A table of outward shift of the neighbours and maximum shift of a host atom for point defects in crystals that contain oxygen

We calculated the outward shift of the neighbours and maximum shift of a host atom of 7 point defects in crystals that contain oxygen using MACE-MPA-0 as implemented in MACE. The table below collects the values.

| crystal | crystal structure | defect | mean outward shift of neighbours (Å) | max. shift of a host atom (Å) |
|---|---|---|---|---|
| Li2TiWO6 | R3 | W vacancy, cell of 39 atoms | -0.3 | 1.643 |
| BaPbO3 | Imma | O vacancy (4-fold site), cell of 29 atoms | 0.1 | 0.452 |
| ScInCu2O4 | P-3m1 | In-on-Sc antisite, cell of 32 atoms | 0.1 | 0.062 |
| CsRbCl2O6 | R3m | Cl vacancy (site 2 of 2), cell of 29 atoms | -0.5 | 1.648 |
| Mg4SiGeO8 | P3m1 | Mg vacancy (site 1 of 2), cell of 27 atoms | 0.1 | 0.162 |
| ReTcO6 | P4/mmm | Tc vacancy, cell of 31 atoms | 0.1 | 0.116 |
| TiIr2WO8 | Cmm2 | O vacancy (site 4 of 4), cell of 23 atoms | 0.0 | 0.217 |

The maximum shift of a host atom ranged from 0.062 Å for the In-on-Sc antisite in ScInCu2O4 to 1.648 Å for the Cl vacancy in CsRbCl2O6. The outward shift of the neighbours and the maximum shift of a host atom tended to move in opposite directions in this table. Not every pair followed this tendency. The O vacancy in BaPbO3 had the larger outward shift of the neighbours (0.1 Å against 0.0 Å for the O vacancy in TiIr2WO8), yet its maximum shift of a host atom was larger: 0.452 Å against 0.217 Å.